### Calculated maximum atomic spin moment and gap between filled and empty levels for point defects in crystals that contain nitrogen

The table below lists the maximum atomic spin moment and gap between filled and empty levels of 20 point defects in crystals that contain nitrogen, which I calculated with PBE in CP2K.

```
crystal     crystal structure                                                                defect  max. spin moment of an atom (μB)  gap between filled and empty levels (eV)
ScN                 rock salt                                          Sc vacancy, cell of 31 atoms                              0.14                                     0.000
Si5GeN8                   I-4                                            Bi-doped, cell of 56 atoms                              0.18                                     0.390
YSc4N5                   Immm                                            Pb-doped, cell of 30 atoms                              0.25                                     0.000
ScAl2Ga3N6               P31m                                                              11.1% Pb                              0.26                                     0.000
Si2N2O                 Cmc2_1                                                                25% Bi                              0.27                                     0.213
AlN                  wurtzite  Pb-doped, −1.5% biaxial strain in the (0001) plane, cell of 36 atoms                              0.30                                     0.217
Si2GeN4                    Pm                                             S-doped, cell of 28 atoms                              0.36                                     0.219
Al2GaInN4                  Cm                                                                25% Mg                              0.38                                     0.000
ScInPN                    R3m                                           P vacancy, cell of 27 atoms                              0.52                                     0.000
Zn2GeSnN4                  Pc                                                               6.25% C                              0.53                                     0.000
Al5GaN6                    R3                                      H interstitial, cell of 49 atoms                              0.58                                     0.320
SiGeN2O                  P2_1                                                               8.33% S                              0.62                                     0.592
AlGa3In4N8                P-4                                      N interstitial, cell of 33 atoms                              0.73                                     0.000
GaAlN2                 Pmc2_1                                          Ga vacancy, cell of 31 atoms                              0.73                                     0.386
BN                          –                                     Si-doped, sheet, cell of 32 atoms                              0.77                                     1.921
GaInN2                   P3m1                            In vacancy (site 2 of 3), cell of 35 atoms                              0.80                                     0.000
AlGaInN3                   Cm                            Al vacancy (site 1 of 2), cell of 23 atoms                              0.82                                     0.000
Ga2InN3                  P3m1                            Ga vacancy (site 1 of 4), cell of 35 atoms                              0.82                                     0.068
Si3GeSn2N8                 Pm                                                               12.5% C                              0.92                                     0.379
Ge3N4                  P6_3/m                                             V-doped, cell of 28 atoms                              1.02                                     0.332
```

I find the largest maximum atomic spin moment for V-doped Ge3N4, 1.02 μB, and the smallest maximum atomic spin moment for the Sc vacancy in ScN, 0.14 μB. Within this table, the maximum atomic spin moment does not follow the gap between filled and empty levels in either direction. Bi-doped Si5GeN8 and the Ga vacancy in GaAlN2 differ little in gap between filled and empty levels (0.390 eV versus 0.386 eV) and clearly in maximum atomic spin moment (0.18 μB versus 0.73 μB).